## Table of maximum atomic spin moments for crystals that contain boron

This table gives maximum atomic spin moments for 7 crystals that contain boron. None of these values are measured. They come from PBE calculations carried out in SIESTA. We took the structures as relaxed with PBEsol and did not relax them again. Unlike the other columns, the mean atomic mass follows from the chemical formula and needs no calculation.

| crystal | max. spin moment of an atom (μB) | mean atomic mass (u) |
|---|---|---|
| MnBO3 (R-3c) | 3.77 | 22.75 |
| CrFeB2 (Pmc2_1) | 1.60 | 32.37 |
| Fe2Ni3IrB6 (Amm2) | 1.40 | 45.40 |
| CoPtB (Fmmm) | 1.14 | 88.27 |
| FeNiB2 (Amm2) | 1.11 | 34.04 |
| FePtB2 (Imma) | 0.92 | 68.14 |
| Co2NiPtB2 (Fmm2) | 0.82 | 65.54 |

The mean atomic mass and the maximum atomic spin moment tend to move in opposite directions here: a higher mean atomic mass usually comes with a smaller maximum atomic spin moment. The trend does not hold for CoPtB and Co2NiPtB2. The mean atomic mass is 88.27 u for CoPtB and 65.54 u for Co2NiPtB2, while the maximum atomic spin moment is 1.14 μB and 0.82 μB respectively, so the maximum atomic spin moment of CoPtB is larger. The maximum atomic spin moment ranges from 0.82 μB for Co2NiPtB2 to 3.77 μB for MnBO3.